## Computed Debye temperature, Poisson's ratio and mean nearest-neighbour distance of crystals that contain palladium

For 9 crystals that contain palladium, the table gives the Debye temperature, Poisson's ratio and mean nearest-neighbour distance, as calculated with r2SCAN in GPAW 26.7.0.

```
crystal,elastic Debye temperature (K),Poisson's ratio,mean nearest-neighbour distance (Å)
GaPd (CsCl type),238.09,0.411,2.67
InPd (CsCl type),232.52,0.383,2.83
LaAl3Pd2 (P6/mmm),375.88,0.281,2.74
PdAs2 (Pa-3),359.29,0.277,2.45
AlPd (CsCl type),376.66,0.348,2.65
LiMgPd2 (Heusler),320.94,0.317,2.66
YPdBi (half-Heusler),246.35,0.292,2.90
PdTe2 (Pa-3),191.93,0.365,2.76
LiPd7 (Fm-3m),291.23,0.365,2.75
```

The Debye temperature tends to be lower where the mean nearest-neighbour distance is larger. Counterexample: LaAl3Pd2 and LiMgPd2. Mean nearest-neighbour distance: 2.74 Å and 2.66 Å. Debye temperature: 375.88 K and 320.94 K. So LaAl3Pd2 has the larger mean nearest-neighbour distance and yet the higher Debye temperature. Another exception follows from the values. Mean nearest-neighbour distance: YPdBi 2.90 Å, PdTe2 2.76 Å. Debye temperature: YPdBi 246.35 K, PdTe2 191.93 K. Thus YPdBi has the larger mean nearest-neighbour distance of the two, while its Debye temperature is higher. LaAl3Pd2 and LiPd7: mean nearest-neighbour distance 2.74 Å and 2.75 Å, Debye temperature 375.88 K and 291.23 K. Almost equal in the one, clearly apart in the other. The largest mean nearest-neighbour distance belongs to YPdBi, at 2.90 Å. The smallest belongs to PdAs2, at 2.45 Å.